Below you'll find density of states near the Fermi level, surface energy and work function for 8 films with (001) faces. These are calculated values (r2SCAN, run in GPAW 26.7.0).

| crystal | crystal structure | film | DOS within 0.2 eV of the Fermi level (states/eV per atom) | surface energy (J/m²) | work function (eV) |
|---|---|---|---|---|---|
| TiSiGe(001) | P2/c | 8.4 Å | 0.6 | 1.737 | 4.378 |
| BeAu(001) | P2_13 | 11.6 Å | 0.2 | 1.133 | 4.753 |
| WMo(001) | Imma | 8.9 Å | 0.8 | 3.266 | 4.757 |
| Nb2W(001) | I4/mmm | 19.4 Å | 1.0 | 2.590 | 3.882 |
| TiSi2(001) | Cmcm | 5.3 Å | 0.4 | 1.787 | 4.514 |
| NiSi(001) | Pnma | 13.8 Å | 0.4 | 2.042 | 4.506 |
| HfSi(001) | Pnma | 5.2 Å | 0.9 | 2.456 | 4.161 |
| Cu(001) | fcc | 9.1 Å | 0.3 | 1.686 | 4.499 |

As a rule, a higher density of states near the Fermi level goes along with a higher surface energy in this table, though it doesn't hold for every pair. A case that breaks the pattern is TiSiGe(001). Its density of states near the Fermi level is higher than that of NiSi(001) (0.6 states/eV per atom vs. 0.4 states/eV per atom), and still its surface energy is lower, 1.737 J/m² against 2.042 J/m² for NiSi(001). The surface energy ranges from 1.133 J/m² for BeAu(001) up to 3.266 J/m² for WMo(001).